This table contains band gaps of 18 crystals that contain silicon, computed at the mBJ level with VASP. All structures had previously been relaxed using PBE. No calculation is involved in the mean atomic mass, which is fixed by the formula.

\begin{tabular}{lrr}
\hline
crystal & band gap (eV) & mean atomic mass (u) \\
\hline
SiO2 (R32) & 8.96 & 20.0 \\
HfSi2O6 (C2) & 7.76 & 36.7 \\
SiGeO4 (P-3m1) & 6.26 & 27.5 \\
MgSiN2 (R-3m) & 5.39 & 20.1 \\
SnSiO4 (P2) & 4.64 & 35.1 \\
Si2SnO6 (C2/c) & 4.57 & 30.1 \\
SnSiO4 (P2\_1) & 4.53 & 35.1 \\
HfSiGeSnO8 (Imm2) & 3.30 & 43.8 \\
ZrHfSi2Ge2N8 (Pm) & 3.13 & 41.7 \\
SiGeSn2O8 (I-4) & 2.99 & 38.8 \\
SiSnS4 (Fmm2) & 2.62 & 45.8 \\
MgSiN2 (R3m) & 2.28 & 20.1 \\
SiGe (Pmma) & 0.97 & 50.4 \\
Si7Ge (Cmm2) & 0.90 & 33.7 \\
Si5Ge3 (P3m1) & 0.82 & 44.8 \\
Si3Sn (Fmm2) & 0.67 & 50.7 \\
SiGe5 (P-62m) & 0.56 & 65.2 \\
Si3Ge4Sn (Amm2) & 0.50 & 61.7 \\
\hline
\end{tabular}

In general, the band gap is smaller where the mean atomic mass is higher. One exception is given by HfSi2O6 and MgSiN2 (R3m), with values of mean atomic mass of 36.7 u and 20.1 u and values of band gap of 7.76 eV and 2.28 eV. Here the crystal with the higher mean atomic mass, HfSi2O6, has the larger band gap. The crystals SiO2 and MgSiN2 (R-3m) have nearly the same mean atomic mass (20.0 u and 20.1 u) but clearly different values of band gap (8.96 eV and 5.39 eV).